Calculations with rev-vdW-DF2 in VASP 6.6.1 gave Fermi velocity, mean nearest-neighbour distance and density for 6 crystals that contain cadmium. The table collects the results. The column of mean atomic mass needs no calculation. The formula fixes it.

| crystal | structure | mean Fermi velocity (×10⁵ m/s) | mean nearest-neighbour distance (Å) | mean atomic mass (u) | density (g/cm³) |
|---|---|---|---|---|---|
| InCd | WC type | 12.43 | 3.239 | 113.6 | 7.581 |
| InCd | CsCl type | 13.57 | 3.196 | 113.6 | 7.508 |
| CdTe | rock salt | 5.59 | 3.041 | 120.0 | 7.087 |
| TiCd | P4/nmm | 3.40 | 2.853 | 80.1 | 7.139 |
| CdPbSe2 | P4mm | 5.38 | 2.795 | 119.4 | 7.144 |
| CdTe2C | R3m | 4.68 | 2.409 | 94.9 | 6.543 |

Crystals with a larger mean nearest-neighbour distance mostly have a higher density as well. The rule has exceptions. One exception is CdTe. Its mean nearest-neighbour distance of 3.041 Å exceeds the 2.795 Å of CdPbSe2. Its density, 7.087 g/cm³, is nevertheless lower than the 7.144 g/cm³ of CdPbSe2.